This table gives 8 point defects in crystals that contain molybdenum and their distance to the site's neighbours and change in volume per atom. All values come from PBE+D3(BJ) calculations run in GPAW.

| crystal | crystal structure | defect | mean distance to neighbours (Å) | change in volume (%) |
|---|---|---|---|---|
| W3MoTe4Se4 | Pmm2 | Bi-doped, cell of 24 atoms | 2.87 | 0.3 |
| MoPI | P6_3mc | 25% Se | 2.55 | -2.5 |
| MoSeS | P-3m1 | As-doped, cell of 36 atoms | 2.53 | -0.2 |
| ZrMoS4 | P-6m2 | 11.1% Nb | 2.49 | 0.5 |
| WMoTe4 | P2_1/m | 12.5% P | 2.49 | -3.2 |
| NbMo3SeS7 | P3m1 | P-doped, cell of 36 atoms | 2.46 | -0.2 |
| Nb2WMoS8 | P3m1 | 16.7% Ta | 2.45 | 0.1 |
| Mo2SeS3 | P3m1 | 8.33% P | 2.42 | -1.2 |

The distance to the site's neighbours does not follow the change in volume per atom in any clear way here.